Crystals of space group P-4m2 that contain nitrogen: density and mean nearest-neighbour distance

The numbers below are calculated, not measured: density and mean nearest-neighbour distance for 6 crystals of space group P-4m2 that contain nitrogen, obtained with PBEsol in Quantum ESPRESSO 7.5. Only the mean atomic mass is not a result of the calculations, since it is just the formula weight divided by the number of atoms.

```
crystal,mean atomic mass (u),density (g/cm³),mean nearest-neighbour distance (Å)
Li2Zn2PN,32,4.274,2.225
Y3GaN4,49,5.077,2.162
AlB2N3,15,3.457,1.661
In3BP2N2,56,5.601,2.119
Al3GaAs2N2,41,4.272,2.150
ScIn5N6,59,6.405,2.139
```

If you sort by density, ScIn5N6 comes out on top with 6.405 g/cm³ and AlB2N3 at the bottom with 3.457 g/cm³. On the whole, density and mean atomic mass rise together here. Where the density is higher, the mean atomic mass is usually higher as well. Compare Li2Zn2PN with Al3GaAs2N2. Although Li2Zn2PN has the higher density, 4.274 g/cm³ against 4.272 g/cm³, its mean atomic mass of 32 u is lower than that of Al3GaAs2N2, 41 u. Whether every one of these crystals can be made is a separate question that these calculations do not answer. Some exist only on paper.